Point defects in crystals that contain selenium compared by substitution energy, change in volume per atom and distance to the site's neighbours

The table lists substitution energy, change in volume per atom and distance to the site's neighbours for 10 point defects in crystals that contain selenium, calculated with r2SCAN+D3(BJ) in VASP.

| crystal | crystal structure | defect | substitution energy (eV) | change in volume (%) | mean distance to neighbours (Å) |
|---|---|---|---|---|---|
| NbSe2 | P6_3/mmc | S-doped, cell of 24 atoms | -0.58 | -0.7 | 2.444 |
| HfTiSe4 | P-3m1 | Br-doped, cell of 24 atoms | -0.49 | 0.7 | 2.705 |
| NbMoSe4 | P-6m2 | W-doped, cell of 24 atoms | 0.40 | -0.1 | 2.540 |
| Pt2SnSe6 | P-3m1 | P-doped, cell of 36 atoms | 0.50 | -1.5 | 2.393 |
| InSe | P-6m2 | Cl-doped, cell of 32 atoms | 0.53 | 0.0 | 2.748 |
| W3MoTe2Se6 | Pmm2 | I-doped, cell of 24 atoms | 1.02 | -0.4 | 2.750 |
| MoTeSe | P-6m2 | Sb-doped, cell of 24 atoms | 1.15 | -0.3 | 2.760 |
| W2Te2SeS | P3m1 | P-doped, cell of 24 atoms | 1.38 | -0.6 | 2.437 |
| Mo2TeSe2S | P3m1 | As-doped, cell of 24 atoms | 1.44 | -1.1 | 2.529 |
| ZrHfTeSe3 | Pm | In-doped, cell of 24 atoms | 3.51 | 0.3 | 2.796 |

For the change in volume per atom, the two ends of the table are P-doped Pt2SnSe6 at -1.5 % and Br-doped HfTiSe4 at 0.7 %. The distance to the site's neighbours and the change in volume per atom tend to rise together: a larger distance to the site's neighbours usually comes with a larger change in volume per atom. Compare Sb-doped MoTeSe with Br-doped HfTiSe4. With 2.760 Å, Sb-doped MoTeSe has a larger distance to the site's neighbours than Br-doped HfTiSe4 (2.705 Å), and still its change in volume per atom of -0.3 % is smaller than that of Br-doped HfTiSe4, which is 0.7 %. Compare W-doped NbMoSe4 and As-doped Mo2TeSe2S. Their distances to the site's neighbours are nearly equal (2.540 Å against 2.529 Å), yet the change in volume per atom of W-doped NbMoSe4 is -0.1 % and that of As-doped Mo2TeSe2S is -1.1 %. The defects are neutral, and their energies refer to atoms exchanged with the pure elements.